Table of minimum direct gap, electron affinity and ionisation energy for films with (0001) faces

What follows is a table of minimum direct gap, electron affinity and ionisation energy for 7 films with (0001) faces, computed with CP2K at the LDA level. Structural relaxation was done in a separate, earlier step with r2SCAN, and the values here were computed on the resulting structures.

| crystal | crystal structure | film | minimum direct gap (eV) | electron affinity (eV) | ionisation energy (eV) |
|---|---|---|---|---|---|
| Si2Ge2F(0001) | – | 13 Å, H-capped, F at the surface | 0.59 | 7.0 | 7.56 |
| ZnSnO3(0001) | R-3 | 14.0 Å | 1.76 | 5.5 | 7.21 |
| Si2Ge2Cl(0001) | – | 13 Å, H-capped, Cl at the surface | 0.64 | 5.6 | 6.04 |
| MgTiO3(0001) | R-3 | 18.5 Å | 3.53 | 2.5 | 6.01 |
| ScInO3(0001) | R-3 | 4.8 Å | 2.11 | 3.7 | 5.80 |
| Si2Ge2Br(0001) | – | 13 Å, H-capped, Br at the surface | 0.60 | 5.3 | 5.69 |
| Si2Ge2H(0001) | – | 13 Å, H-capped, H at the surface | 0.82 | 3.3 | 3.97 |

The minimum direct gap ranges from 0.59 eV for Si2Ge2F(0001) up to 3.53 eV for MgTiO3(0001). In general, the minimum direct gap runs against the electron affinity: where the electron affinity is larger, the minimum direct gap is usually smaller. One departure from this trend is ZnSnO3(0001): its electron affinity of 5.5 eV is larger than that of Si2Ge2Br(0001) (5.3 eV), yet its minimum direct gap, 1.76 eV, is larger than the 0.60 eV of Si2Ge2Br(0001).